### Crystals that contain germanium compared by volume per atom and density

These 17 crystals that contain germanium are listed with their volume per atom and density, which we calculated with SevenNet-0 in SevenNet. Mean atomic mass is read off the composition, so it is not a result of the runs.

| crystal | volume per atom (Å³) | mean atomic mass (u) | density (g/cm³) |
|---|---|---|---|
| SiGe3O8 (P3m1) | 20.1 | 31 | 2.6 |
| Si5Ge (I-4m2) | 20.9 | 36 | 2.8 |
| Si6GeSn (P-42m) | 22.1 | 45 | 3.4 |
| Ge3P4 (Fd-3m) | 19.5 | 49 | 4.2 |
| SiGe3 (Cmcm) | 22.6 | 61 | 4.5 |
| ScAgGe2O6 (R-3) | 14.2 | 39 | 4.6 |
| ZrNbGe2O6 (P4/mmm) | 13.9 | 43 | 5.1 |
| Mn2Al2SiGe (P4mm) | 14.4 | 44 | 5.1 |
| Zr3Ge3N8 (R3) | 14.0 | 43 | 5.1 |
| SiGe3O8 (Imm2) | 9.3 | 31 | 5.6 |
| ZnCdGeO4 (Imma) | 12.2 | 45 | 6.1 |
| HfGe2SnO8 (Cmmm) | 11.2 | 48 | 7.1 |
| HfTiSi2Ge2 (C2) | 16.0 | 71 | 7.4 |
| La2Zn3Ni4Ge3 (P6/mmm) | 17.0 | 77 | 7.6 |
| Mn3Ge (P6_3/mmc) | 12.1 | 59 | 8.2 |
| CoNiGe2 (Pmn2_1) | 13.3 | 66 | 8.2 |
| NiPt6Ge (P4/mmm) | 15.0 | 163 | 18.0 |

Looking at density, the range runs from 2.6 g/cm³ for SiGe3O8 (P3m1) up to 18.0 g/cm³ for NiPt6Ge. Crystals with a higher density tend to have a higher mean atomic mass as well, though not in every case. The trend fails for SiGe3O8 (Imm2) and Si6GeSn. SiGe3O8 (Imm2) leads in density, 5.6 g/cm³ to 3.4 g/cm³, and yet its mean atomic mass of 31 u is lower than the 45 u of Si6GeSn. Take the ratio that defines density, mean atomic mass over volume per atom. Si6GeSn has the heavier atoms, but its volume per atom is 22.1 Å³, against 9.3 Å³ for SiGe3O8 (Imm2). That is why Si6GeSn comes out as the less dense crystal. Averaged over the 3 crystals that contain nickel, the density is 11.3 g/cm³, against 5.1 g/cm³ for the rest.